Each row is one of 13 crystals that contain scandium, and the columns give the elastic constant C12, elastic constant C44, elastic constant C33 and formation energy. The numbers are calculated, using PET-MAD-S 1.6 as implemented in UPET.

```
crystal       structure  C12 (GPa)  C44 (GPa)  C33 (GPa)  formation energy (eV/atom)
ScInN2         I4_1/amd      124.0        143      306.7                     -1.0563
ScGa6InN8         P-42m      140.7        124      242.4                     -0.7050
Sc2Nb2Al3        P6/mmm       45.7         67      207.5                     -0.4084
ScInN2            P-3m1      108.8        110      391.2                     -1.0814
KScTe2             R-3m        9.3         28       46.3                     -1.5220
YSc3AlN5            R3m      111.7        143      427.2                     -1.9386
ScTaP2         P6_3/mmc       82.1        101      194.9                     -1.1989
ScAlIn4As2N4       P3m1       76.7         28      179.7                     -0.3418
ScTaC2             R-3m      104.3        176      436.8                     -0.8409
NaSc2AgTe3Se     P4/mmm       34.2         21      141.5                     -1.0978
YSc2AlN4            R3m      116.4        138      425.7                     -1.8645
Sc2PBrCl2        P4/mmm       27.3         25      188.0                     -1.7812
ScAlGaN3           P3m1      141.6        124      534.1                     -1.2640
```

If you scan the formation energy column, the top value belongs to ScAlIn4As2N4 with -0.3418 eV/atom and the bottom value to YSc3AlN5 with -1.9386 eV/atom. Knowing the formation energy of a crystal here doesn't let you guess its elastic constant C33. There is no clear pattern between them. Take ScInN2 (P-3m1) and NaSc2AgTe3Se, with formation energy values of -1.0814 eV/atom and -1.0978 eV/atom. Those are nearly the same, but the elastic constant C33 comes out as 391.2 GPa for ScInN2 (P-3m1) and 141.5 GPa for NaSc2AgTe3Se. The 4 crystals that contain indium have a mean formation energy of -0.7961 eV/atom. For the rest, the mean is -1.3240 eV/atom.